**Table of effective hole mass, effective electron mass and volume per atom for crystals that contain silver**

I ran r2SCAN calculations in the unnamed plane-wave code for 11 crystals that contain silver. The table gives their effective hole mass, effective electron mass and volume per atom.

\begin{tabular}{lrrr}
\hline
crystal & hole mass (mₑ) & electron mass (mₑ) & volume per atom (Å³) \\
\hline
TlAgTe (P4/nmm) & 0.446 & 0.182 & 29.731 \\
Ag4Br3Cl (P-43m) & 0.708 & 0.263 & 29.507 \\
Al6Ag2As3PTe4 (Fmm2) & 0.681 & 0.390 & 26.234 \\
Al6Ag2AsP3Te4 (Fmm2) & 0.655 & 0.399 & 25.541 \\
BaTiAg2S4 (I222) & 0.350 & 0.717 & 24.166 \\
Al3AgAs2Se2 (P-4m2) & 0.416 & 0.163 & 23.797 \\
Ag10SbPS8 (Cm) & 1.054 & 0.312 & 20.802 \\
AgGaS2 (P3m1) & 0.562 & 0.331 & 18.882 \\
LiInAg6O4 (R-3m) & 0.753 & 0.321 & 17.985 \\
Li4Cu3AgS4 (I-42m) & 0.403 & 0.131 & 15.196 \\
Zn2AlAgSO3 (Cm) & 2.425 & 0.236 & 13.819 \\
\hline
\end{tabular}

Knowing the effective electron mass of a crystal here tells you little about its volume per atom. The mean volume per atom is 18.573 Å³ for the 5 crystals that contain sulfur. It is 25.466 Å³ for all others. The volume per atom of TlAgTe is the largest here, 29.731 Å³. The volume per atom of Zn2AlAgSO3 is the smallest, 13.819 Å³.